### Mean nearest-neighbour distance, formation energy and minimum optical phonon frequency of crystals of space group P4/mmm

Calculations with SevenNet-l3i5 in SevenNet were carried out for 15 crystals of space group P4/mmm. The table lists the resulting mean nearest-neighbour distance, formation energy and minimum optical phonon frequency. No calculation was needed for the mean atomic mass, which followed from the formula.

```
crystal	mean nearest-neighbour distance (Å)	formation energy (eV/atom)	min. optical phonon at Γ (cm⁻¹)	mean atomic mass (u)
Ba2NbBiO6	2.283	-2.2999	-197	67.3
Ti2AlRu	2.686	-0.5800	131	55.9
Ti2SnPbS6	2.571	-0.7518	-139	61.4
NaEuCd2	3.378	-0.1853	42	99.9
TaNb4Mo5	2.806	-0.1618	44	103.2
Mg2ScTaO6	2.083	-2.4957	-244	37.1
CrMoN2	2.119	-0.2538	-318	44.0
Sc2ZnSi	2.840	-0.5658	103	45.8
SrZr3Pb2O9	2.273	-2.6475	-130	61.3
Mn2Ni5Pt	2.527	-0.1391	105	74.8
NiCu	2.505	0.0297	178	61.1
Sr3Zr2PbO9	2.277	-2.6659	-87	53.1
Al4NiCu	2.465	-0.2551	63	38.4
ScTaPb2O6	2.160	-2.3314	-150	73.6
TiPb3O6	2.168	-1.5101	-258	76.5
```

Crystals with a larger mean nearest-neighbour distance generally had a higher minimum optical phonon frequency as well. The trend did not hold for NaEuCd2 compared with NiCu. Although NaEuCd2 had the larger mean nearest-neighbour distance (3.378 Å versus 2.505 Å), its minimum optical phonon frequency (42 cm⁻¹) was lower than that of NiCu (178 cm⁻¹). The upper end of the minimum optical phonon frequency range was 178 cm⁻¹, for NiCu. The lower end was -318 cm⁻¹, for CrMoN2. Imaginary phonon frequencies were entered in the table as negative values. Each of these meant that the structure was not stable in the form that was computed.